### Titanium vacancies compared by maximum shift of a host atom and outward shift of the neighbours

We calculated the maximum shift of a host atom and outward shift of the neighbours of 11 titanium vacancies with MEAM, using LAMMPS 22 Jul 2025, and collected the results in the table below.

| crystal | crystal structure | defect | max. shift of a host atom (Å) | mean outward shift of neighbours (Å) |
|---|---|---|---|---|
| Ti2Ni | antifluorite | Ti vacancy, cell of 23 atoms | 0.451 | 0.173 |
| TiAlNi2 | Heusler | Ti vacancy, cell of 31 atoms | 0.279 | −0.279 |
| Ti4Al11Ni | P4mm | Ti vacancy (site 3 of 4), cell of 31 atoms | 0.173 | −0.101 |
| TiN | I4/mmm | Ti vacancy, +3% biaxial strain in the (001) plane, cell of 31 atoms | 0.137 | 0.098 |
| TiAl3 | C2/m | Ti vacancy, cell of 23 atoms | 0.073 | −0.015 |
| Ti3Al | P6_3/mmc | Ti vacancy, cell of 23 atoms | 0.058 | −0.025 |
| Ti | fcc | Ti vacancy, cell of 26 atoms | 0.054 | 0.007 |
| TiAl2 | Cmmm | Ti vacancy, cell of 35 atoms | 0.045 | −0.013 |
| TiPt | Pmma | Ti vacancy, cell of 31 atoms | 0.038 | −0.021 |
| TiAlNi6 | P4/mmm | Ti vacancy, cell of 31 atoms | 0.031 | −0.020 |
| TiCo2 | cubic Laves | Ti vacancy, cell of 23 atoms | 0.029 | 0.022 |

For this set of crystals, knowing the outward shift of the neighbours tells us little about the maximum shift of a host atom.